Table of band gap and mean nearest-neighbour distance: crystals of space group P4/mmm

I computed the band gap and mean nearest-neighbour distance for 11 crystals of space group P4/mmm with HSE06, using VASP 6.6.1, and collect the results in the following table.

| crystal | band gap (eV) | mean nearest-neighbour distance (Å) |
|---|---|---|
| CdHgS2 | 0.0 | 2.7395 |
| MgScNO | 2.0 | 2.1801 |
| ZrSnPb2O6 | 3.6 | 2.2100 |
| LuMgNO | 2.1 | 2.2331 |
| KNaTa2O6 | 3.6 | 2.1452 |
| KNaNb2O6 | 2.9 | 2.1400 |
| Ba2ZrTiO6 | 3.3 | 2.1713 |
| Na5LiSb2 | 1.1 | 3.1948 |
| YMgNO | 2.2 | 2.2488 |
| SnPb3F12 | 3.4 | 2.0715 |
| NaMg4As2P | 1.4 | 2.7382 |

Crystals with a larger band gap mostly have a smaller mean nearest-neighbour distance. One counterexample is ZrSnPb2O6 compared with KNaNb2O6. Its band gap is larger (3.6 eV versus 2.9 eV), while its mean nearest-neighbour distance is larger (2.2100 Å versus 2.1400 Å). A further exception is YMgNO against MgScNO: YMgNO has the larger band gap (2.2 eV versus 2.0 eV), but its mean nearest-neighbour distance is larger, at 2.2488 Å compared with 2.1801 Å.